**Computed maximum zone-centre phonon frequency without LO shift, Debye temperature and elastic constant C33, crystals that contain tin**

We calculate the maximum zone-centre phonon frequency without LO shift, Debye temperature and elastic constant C33 of 15 crystals that contain tin with PET-OMat-S, using UPET, and collect the results in the table below.

| crystal | max. phonon at Γ, no LO shift (cm⁻¹) | elastic Debye temperature (K) | C33 (GPa) |
|---|---|---|---|
| CuAuSnBi (P3m1) | 186.9 | 142.39 | 108 |
| Mn6GaSn (P-6m2) | 281.7 | 342.14 | 167 |
| ZnSnS2 (R-3m) | 241.7 | 215.89 | 107 |
| Si4Ge7Sn3 (R3m) | 373.5 | 315.01 | 121 |
| Ag2AuPdSn2 (P4/nmm) | 162.5 | 146.73 | 106 |
| Mg2SnS3 (P-3m1) | 338.2 | 401.50 | 121 |
| Si4Ge5Sn (R3m) | 390.9 | 370.66 | 142 |
| AuSnTeSe (R3m) | 133.5 | 143.32 | 71 |
| Zr3Sn3N8 (R3) | 741.0 | 323.82 | 189 |
| Mn6InSn (P-6m2) | 258.1 | 351.40 | 259 |
| MgSnTe2 (R-3m) | 190.2 | 219.26 | 66 |
| Ag2PdSn (P3m1) | 184.7 | 158.52 | 129 |
| Hg3SnTe2S2 (P4/mmm) | 149.8 | 154.70 | 47 |
| Fe3Co4Ni2Sn3 (P-3m1) | 227.9 | 230.51 | 225 |
| Hf3Nb3SnSb (R3) | 217.4 | 229.56 | 172 |

Most crystals that have a higher maximum zone-centre phonon frequency without LO shift also show a higher Debye temperature. Compare CuAuSnBi with Hg3SnTe2S2: CuAuSnBi has the higher maximum zone-centre phonon frequency without LO shift, 186.9 cm⁻¹ against 149.8 cm⁻¹, while its Debye temperature of 142.39 K is lower than the 154.70 K of Hg3SnTe2S2. Si4Ge7Sn3 and Mn6InSn likewise go against it. With 373.5 cm⁻¹, Si4Ge7Sn3 has a higher maximum zone-centre phonon frequency without LO shift than Mn6InSn with 258.1 cm⁻¹, yet the Debye temperature of Si4Ge7Sn3 (315.01 K) is lower than that of Mn6InSn (351.40 K). The 3 crystals that contain gold have a mean Debye temperature of 144.15 K, the others one of 276.08 K. Of all crystals in the table, Mg2SnS3 has the highest Debye temperature (401.50 K) and CuAuSnBi the lowest (142.39 K).